### Volume per atom and density of crystals of space group P4/mmm that contain tellurium

Here are calculated values for 10 crystals of space group P4/mmm that contain tellurium, covering volume per atom and density, obtained with PBE using VASP. The mean atomic mass column comes straight from the chemical formula rather than from the calculations.

```
crystal   volume per atom (Å³)  mean atomic mass (u)  density (g/cm³)
Sc2GeTe2                 42.23                  83.5            3.285
YTe2F                    39.08                  90.8            3.857
ScSbTe3                  33.49                 109.9            5.449
TmNbTe3                  31.73                 128.9            6.747
NaScTe2                  27.68                  80.8            4.846
ZnCd3Te4                 27.67                 114.1            6.850
PdTeSe2O                 20.02                  81.6            6.768
Bi2TeO3                  19.39                  98.9            8.472
Si3Te                    18.72                  53.0            4.698
Cd4TeO3                  18.41                  78.2            7.049
```

Bi2TeO3 has the highest density in the table at 8.472 g/cm³, while Sc2GeTe2 has the lowest at 3.285 g/cm³. As a rough rule in this table, the density is lower for crystals whose volume per atom is larger, although not every pair follows it. One pair that goes against the trend is TmNbTe3 and Si3Te. The volume per atom is 31.73 Å³ for TmNbTe3 and 18.72 Å³ for Si3Te, while the density is 6.747 g/cm³ and 4.698 g/cm³, so the density of TmNbTe3 is higher despite its larger volume per atom. Even with a larger volume per atom, TmNbTe3 is denser than Si3Te, because the atoms in TmNbTe3 are heavier on average (128.9 u against 53.0 u). Density is mean atomic mass divided by volume per atom, so the mass difference is what decides it. Si3Te and Cd4TeO3 have nearly the same volume per atom (18.72 Å³ and 18.41 Å³), yet their density differs clearly, at 4.698 g/cm³ and 7.049 g/cm³.